Table of net spin moments per atom for crystals that contain vanadium

Calculations with vdW-DF2 in SIESTA give the net spin moments per atom listed below for 9 crystals that contain vanadium. Before these calculations, the structures were relaxed with PBE+D3(BJ). The mean atomic mass is not a result of the calculations, but follows directly from the formula.

| crystal | structure | net moment per atom (μB) | mean atomic mass (u) |
|---|---|---|---|
| VWSe2S2 | P3m1 | 0.146 | 76 |
| VPtS4 | C2/m | 0.188 | 62 |
| VPtSn2S8 | P2 | 0.097 | 62 |
| NbVW2S8 | P3m1 | 0.072 | 64 |
| V3WTeSe7 | P3m1 | 0.229 | 85 |
| HfVSe3S | P3m1 | 0.180 | 83 |
| VPtSe4 | C2/m | 0.210 | 94 |
| VSnSe2S2 | C2/m | 0.147 | 65 |
| VPtTe4 | C2/m | 0.260 | 126 |

The largest net spin moment per atom in the table belongs to VPtTe4, at 0.260 μB, and the smallest to NbVW2S8, at 0.072 μB. On the whole, a larger net spin moment per atom goes together with a higher mean atomic mass in this table. The tendency does not hold for every pair. For VPtS4, the net spin moment per atom is larger than for VWSe2S2 (0.188 μB and 0.146 μB), but the mean atomic mass is lower (62 u and 76 u). The mean net spin moment per atom is 0.138 μB for the 6 crystals that contain sulfur and 0.233 μB for the others. For VPtS4 0.188 μB, VPtSe4 0.210 μB, VPtTe4 0.260 μB, where one element is replaced by the next one down its group, the net spin moment per atom increases at each step.